Calculated band gaps of crystals of space group P3m1

Listed here are 8 crystals of space group P3m1 with their band gaps. The values were calculated with rSCAN, using VASP 6.6.1. The calculations start from structures relaxed beforehand with PBE. The mean atomic mass requires no calculation beyond the formula itself.

```
crystal      mean atomic mass (u)  band gap (eV)
K2NaNb3S9                    44.6          0.636
K2NaNb3Se9                   72.7          0.299
Al6Sb2As3P                   55.1          0.751
HfTi2CN2                     52.4          0.000
ZrPbBiN                     130.4          0.000
SiGe2Sn                      73.0          0.000
HfTa4NbC2N4                  89.6          0.000
CdPbSe2                     119.4          1.217
```

The 3 crystals that contain nitrogen have a mean band gap of 0.000 eV, against 0.581 eV for the others. Within this set, knowing the band gap of a crystal says little about its mean atomic mass.